The densities of states near the Fermi level of 10 crystals that contain hafnium were calculated with OFR2 in VASP and are gathered in the table that follows. Structural relaxation was done separately, with r2SCAN, prior to the calculations reported here. The column of mean atomic masses is derived from the formulas and is independent of the calculations.

| crystal | DOS within 0.2 eV of the Fermi level (states/eV per atom) | mean atomic mass (u) |
|---|---|---|
| BaSrHfNbO6 (F-43m) | 0.2 | 59.23 |
| Hf2Nb2CN3 (P4mm) | 0.3 | 74.60 |
| Hf2Co4Si3Ge (Amm2) | 0.5 | 74.96 |
| Hf2AlN (P6_3/mmc) | 0.3 | 99.49 |
| Hf2SiGe3 (C2) | 0.3 | 100.49 |
| Hf4CN (Cmmm) | 0.4 | 123.33 |
| HfTaNbRu3 (P4mm) | 0.8 | 125.93 |
| Hf2Ge (I4/mcm) | 0.4 | 143.20 |
| Hf2Mo (I4/mmm) | 1.4 | 150.98 |
| Hf2Ta3 (C2/m) | 1.2 | 179.97 |

The mean atomic mass and the density of states near the Fermi level move largely in step, and a higher density of states near the Fermi level is found mostly among the crystals whose mean atomic mass is higher. Not every pair follows it, however. For Hf2SiGe3 the mean atomic mass is 100.49 u and for Hf2Co4Si3Ge it is 74.96 u, so Hf2SiGe3 has the higher mean atomic mass, but its density of states near the Fermi level of 0.3 states/eV per atom is lower than the 0.5 states/eV per atom found for Hf2Co4Si3Ge. No crystal here exceeds Hf2Mo in density of states near the Fermi level, and none falls below BaSrHfNbO6, whose value of 0.2 states/eV per atom compares with 1.4 states/eV per atom for Hf2Mo.